Calculated density and volume per atom for crystals of space group C2/m

I ran PBE calculations in the unnamed code on 9 crystals of space group C2/m, and the table below collects their density and volume per atom. Mean atomic masses come from the chemical formulas and are not part of the computed results. PBE usually gives volumes slightly larger than measured, and so densities slightly too low.

| crystal | density (g/cm³) | volume per atom (Å³) | mean atomic mass (u) |
|---|---|---|---|
| NaTe2 | 4.565 | 33.7 | 92.73 |
| HfPb2Sb3 | 8.639 | 30.7 | 159.70 |
| HgS2 | 5.309 | 27.6 | 88.24 |
| Zr2NbTe4 | 7.063 | 26.4 | 112.25 |
| Nb2PdSe4 | 7.128 | 20.2 | 86.87 |
| Ga | 6.041 | 19.2 | 69.72 |
| Nb | 8.486 | 18.2 | 92.91 |
| Ta9Al | 15.211 | 18.1 | 165.55 |
| Hf2TaN4 | 11.207 | 12.6 | 84.85 |

Of all entries, Ta9Al shows the highest density, 15.211 g/cm³. At the other end is NaTe2, with 4.565 g/cm³. Where the density is higher, the volume per atom is usually smaller. HfPb2Sb3 and Ga do not fit the tendency. With 8.639 g/cm³ against 6.041 g/cm³, HfPb2Sb3 has the higher density, while its volume per atom of 30.7 Å³ is larger than the 19.2 Å³ of Ga. Density follows from mean atomic mass divided by volume per atom. For HfPb2Sb3 the mass, 159.70 u, exceeds that of Ga, 69.72 u, by more than its volume per atom exceeds that of Ga, so HfPb2Sb3 ends up the denser crystal. With densities of 8.639 g/cm³ and 8.486 g/cm³, HfPb2Sb3 and Nb are almost alike. Their volumes per atom, 30.7 Å³ and 18.2 Å³, are not.